### Crystals of space group Amm2: calculated volume per atom and density of states near the Fermi level

For 8 crystals of space group Amm2, the volume per atom and density of states near the Fermi level were calculated with r2SCAN using VASP, and the values are given below.

```
crystal,volume per atom (Å³),DOS within 0.2 eV of the Fermi level (states/eV per atom)
GaIn3Sb3N,27.93,0.204
ZrNbAu2,18.55,1.057
AgAu2Ge,17.69,0.331
TaNb4P5,15.95,0.190
Cu2AgSn,15.79,0.251
TiMoSi4,14.15,0.498
Ti2Ru3MoSi3,14.15,0.699
NiPd5Si2Ge,14.01,0.209
```

No clear relation between the density of states near the Fermi level and the volume per atom is seen in this table. The volume per atom ranges from 14.01 Å³ for NiPd5Si2Ge to 27.93 Å³ for GaIn3Sb3N.